**Density of states near the Fermi level and formation energy across crystals that contain molybdenum**

Each row is one of 18 crystals that contain molybdenum, with its calculated density of states near the Fermi level and formation energy. The method was PBE, and the program was VASP 6.6.1.

<table>
<tr><th>crystal</th><th>DOS within 0.2 eV of the Fermi level (states/eV per atom)</th><th>formation energy (eV/atom)</th></tr>
<tr><td>MoB4 (Immm)</td><td>0.08</td><td>−0.174</td></tr>
<tr><td>TaMo2Si6 (C222)</td><td>0.30</td><td>−0.454</td></tr>
<tr><td>VMoO5 (I4mm)</td><td>0.30</td><td>−2.046</td></tr>
<tr><td>WMo3N4 (C2/m)</td><td>0.46</td><td>−0.368</td></tr>
<tr><td>Hf2TiMoN4 (R3m)</td><td>0.47</td><td>−1.322</td></tr>
<tr><td>W2Mo (C2/m)</td><td>0.51</td><td>−0.004</td></tr>
<tr><td>Ta2WMo2 (Cm)</td><td>0.54</td><td>−0.089</td></tr>
<tr><td>NbMoN (P3m1)</td><td>0.64</td><td>−0.474</td></tr>
<tr><td>Ni4ReMo (C2/m)</td><td>0.67</td><td>−0.059</td></tr>
<tr><td>Ni2WMo2 (C2/m)</td><td>0.68</td><td>0.085</td></tr>
<tr><td>Co3Mo (P6_3/mmc)</td><td>0.75</td><td>−0.064</td></tr>
<tr><td>TiNbMo4 (P2/m)</td><td>0.78</td><td>−0.105</td></tr>
<tr><td>VMo (Cmmm)</td><td>0.88</td><td>−0.098</td></tr>
<tr><td>Ta2Mo (Fmmm)</td><td>0.91</td><td>−0.068</td></tr>
<tr><td>ReMo (Cmm2)</td><td>0.93</td><td>0.119</td></tr>
<tr><td>TiCu2Mo (Pmn2_1)</td><td>1.12</td><td>0.160</td></tr>
<tr><td>ZrTaMo (Cmmm)</td><td>1.15</td><td>0.075</td></tr>
<tr><td>Mo2P (I4_1/amd)</td><td>1.36</td><td>0.171</td></tr>
</table>

Where the density of states near the Fermi level is higher, the formation energy is mostly higher too. TiNbMo4 and W2Mo go against this. TiNbMo4 has the higher density of states near the Fermi level (0.78 states/eV per atom against 0.51 states/eV per atom) but the lower formation energy (−0.105 eV/atom against −0.004 eV/atom). The highest density of states near the Fermi level belongs to Mo2P (1.36 states/eV per atom), and the lowest density of states near the Fermi level to MoB4 (0.08 states/eV per atom).